Table of mean nearest-neighbour distance, density and density of states near the Fermi level: crystals that contain tantalum

The table below gives the mean nearest-neighbour distance, density and density of states near the Fermi level of 11 crystals that contain tantalum. All values were calculated with r2SCAN+rVV10 in the unnamed plane-wave code.

| crystal | structure | mean nearest-neighbour distance (Å) | density (g/cm³) | DOS within 0.2 eV of the Fermi level (states/eV per atom) |
|---|---|---|---|---|
| TiTaC2 | Pmmn | 2.181 | 9.91 | 0.282 |
| TaWC | P3m1 | 2.141 | 16.04 | 0.319 |
| Zr2TaS6 | C2/m | 2.503 | 4.75 | 0.323 |
| TaNiSi4 | R-3m | 2.345 | 6.65 | 0.409 |
| TaNiGe | P6_3mc | 2.460 | 12.17 | 0.435 |
| Ta2Co4Si3Ge | Amm2 | 2.308 | 9.91 | 0.436 |
| TaSe2 | CdI2 type | 2.593 | 8.47 | 0.512 |
| TiTaTe2Se2 | P-6m2 | 2.687 | 7.12 | 0.566 |
| TaPt5 | C2/m | 2.734 | 20.85 | 0.612 |
| Ta2Al3Co | R-3m | 2.587 | 9.62 | 0.740 |
| Ta6AlNi | Pm-3 | 2.609 | 14.60 | 1.268 |

Crystals with a larger mean nearest-neighbour distance mostly have a higher density of states near the Fermi level as well. Compare Zr2TaS6 with Ta2Co4Si3Ge. The mean nearest-neighbour distance of Zr2TaS6 is larger (2.503 Å against 2.308 Å), while its density of states near the Fermi level is lower (0.323 states/eV per atom against 0.436 states/eV per atom), contrary to the tendency.